Point defects in crystals that contain manganese: defect formation energy, maximum shift of a host atom and maximum atomic spin moment

In the following table I have gathered the defect formation energy, maximum shift of a host atom and maximum atomic spin moment of 10 point defects in crystals that contain manganese, which were obtained from PBEsol calculations carried out in Quantum ESPRESSO 7.5.

```
crystal    crystal structure                                      defect  defect formation energy (eV)  max. shift of a host atom (Å)  max. spin moment of an atom (μB)
MnIrSb          half-Heusler           Sb interstitial, cell of 25 atoms                         1.141                           2.50                              3.52
MgMnTe2                 P3m1  Te vacancy (site 6 of 6), cell of 35 atoms                         3.566                           0.78                              4.37
CaMnSi                P4/nmm         Si-on-Mn antisite, cell of 24 atoms                         0.027                           0.19                              1.95
Na2Mn2CS                P4mm           C-on-S antisite, cell of 24 atoms                         1.919                           0.12                              1.34
BaSrMn2O6           P6_3/mmc                Ba vacancy, cell of 39 atoms                         7.758                           0.12                              2.29
MnGa                  P4/mmm         Ga-on-Mn antisite, cell of 32 atoms                         0.449                           0.10                              2.56
MnZn               CsCl type                Zn vacancy, cell of 31 atoms                         1.788                           0.09                              2.88
BaMnO3              P6_3/mmc  Ba vacancy (site 1 of 2), cell of 39 atoms                         7.740                           0.09                              2.29
ZrTiMn2O6                 R3         Mn-on-Ti antisite, cell of 40 atoms                         4.105                           0.08                              3.95
SrMn2P2                P-3m1                 P vacancy, cell of 29 atoms                         4.185                           0.05                              2.48
```

In this table, the maximum atomic spin moment and the maximum shift of a host atom do not seem to be related in any clear way. At 4.37 μB, the maximum atomic spin moment of the Te vacancy in MgMnTe2 is the largest in the table, whereas the C-on-S antisite in Na2Mn2CS has the smallest maximum atomic spin moment, with 1.34 μB.

The defect energies refer to neutral defects, where atoms are exchanged with the pure elements.